**Computed distance to the site's neighbours and change in volume per atom for point defects in crystals that contain zirconium**

Below, 15 point defects in crystals that contain zirconium are listed together with their distance to the site's neighbours and change in volume per atom. All values were computed in VASP 6.6.1 with PBE.

| crystal | crystal structure | defect | mean distance to neighbours (Å) | change in volume (%) |
|---|---|---|---|---|
| Zr2HfTiO8 | I-42m | Nb-doped, cell of 24 atoms | 1.9691 | -0.6 |
| Zr3HfO8 | Amm2 | Ta-doped, cell of 24 atoms | 2.0027 | -0.7 |
| Zr2Ti3N5 | C2/m | Sn-doped, cell of 30 atoms | 2.2151 | 2.3 |
| ZrWN2 | P-6m2 | Mo-doped, cell of 32 atoms | 2.2283 | 0.1 |
| Zr3MoN4 | P-6m2 | Hf-doped, cell of 32 atoms | 2.2497 | -0.2 |
| Zr2CN | P4/mmm | B-doped, cell of 32 atoms | 2.3502 | 1.2 |
| Zr3C2 | R3m | 12.5% Si | 2.5282 | 4.3 |
| Zr2Pt2SiGe | R3m | Ag-doped, cell of 24 atoms | 2.7046 | 0.6 |
| ZrTiSi4 | F222 | Hf-doped, cell of 36 atoms | 2.7618 | -0.3 |
| Zr2Fe2AsI | R3m | Ge-doped, cell of 24 atoms | 2.7804 | 0.4 |
| CaZrPt6 | P4/mmm | Ta-doped, cell of 32 atoms | 2.8071 | -0.5 |
| Zr2HfTi2N5 | I4/mmm | 20% Cl | 2.8992 | 17.3 |
| ZrAl3 | I4/mmm | Hg-doped, cell of 36 atoms | 2.9716 | 0.9 |
| Ba2SrZr3O9 | P-3m1 | Cs-doped, cell of 30 atoms | 3.0482 | 0.9 |
| ZrMo2 | cubic Laves | 25% Hf | 3.1832 | -0.4 |

The largest change in volume per atom in the table belongs to Zr2HfTi2N5 with 20% Cl (17.3 %), the smallest change in volume per atom to Ta-doped Zr3HfO8 (-0.7 %). The distance to the site's neighbours shows no systematic dependence on the change in volume per atom for these crystals.